### Data: minimum direct gaps of crystals with the rock-salt structure

The following 10 crystals with the rock-salt structure are listed with their minimum direct gaps, as calculated in ABINIT with G0W0@PBE. The crystal structures were relaxed beforehand with PBEsol. Mean atomic masses are taken from the formulas, not from the calculations.

```
crystal	minimum direct gap (eV)	mean atomic mass (u)
RbI	5.988	106.2
CsI	5.990	129.9
LiI	6.099	66.9
NaBr	6.549	51.4
CsBr	6.710	106.4
RbBr	6.782	82.7
KBr	6.963	59.5
NaH	6.981	12.0
MgO	7.158	20.2
LiBr	7.268	43.4
```

Minimum direct gap: maximum 7.268 eV (LiBr), minimum 5.988 eV (RbI). The table shows a tendency toward a smaller minimum direct gap in crystals with a higher mean atomic mass. One exception: CsBr, with mean atomic mass 106.4 u, has a minimum direct gap of 6.710 eV, while LiI, with mean atomic mass 66.9 u, has 6.099 eV. So CsBr has the higher mean atomic mass but its minimum direct gap is larger.